The mean nearest-neighbour distance, formation energy and minimum direct gap shown for these 11 crystals that contain fluorine come from PBE+D3 calculations run in CP2K 2026.2. Mean atomic masses come from the chemical formulas, not from the calculations.

| crystal | mean nearest-neighbour distance (Å) | formation energy (eV/atom) | mean atomic mass (u) | minimum direct gap (eV) |
|---|---|---|---|---|
| SrF2 (fluorite) | 2.5308 | −3.961 | 41.87 | 6.9 |
| CaF2 (fluorite) | 2.3852 | −3.960 | 26.02 | 7.4 |
| BaF2 (fluorite) | 2.7006 | −3.915 | 58.44 | 6.8 |
| CaMgF4 (Cmmm) | 2.0748 | −3.663 | 23.40 | 6.6 |
| MgF2 (fluorite) | 2.1724 | −3.413 | 20.77 | 6.9 |
| Ba3CaMg2B3O9F3 (R3) | 1.7823 | −2.988 | 34.96 | 4.1 |
| MgZnF4 (Cmmm) | 2.0303 | −2.883 | 27.61 | 4.7 |
| Ba3Mg2ZnB3O9F3 (R3) | 1.7690 | −2.835 | 36.16 | 4.1 |
| Ba3Mg2CdB3O9F3 (R3) | 1.7764 | −2.797 | 38.40 | 3.6 |
| ZnF2 (fluorite) | 2.1918 | −2.168 | 34.46 | 4.0 |
| NaAgF2 (R-3m) | 2.3712 | −1.843 | 42.21 | 1.7 |

The formation energy mostly falls as the minimum direct gap rises across the table. One exception is MgF2. It has a larger minimum direct gap than BaF2, 6.9 eV against 6.8 eV, but a higher formation energy, −3.413 eV/atom against −3.915 eV/atom.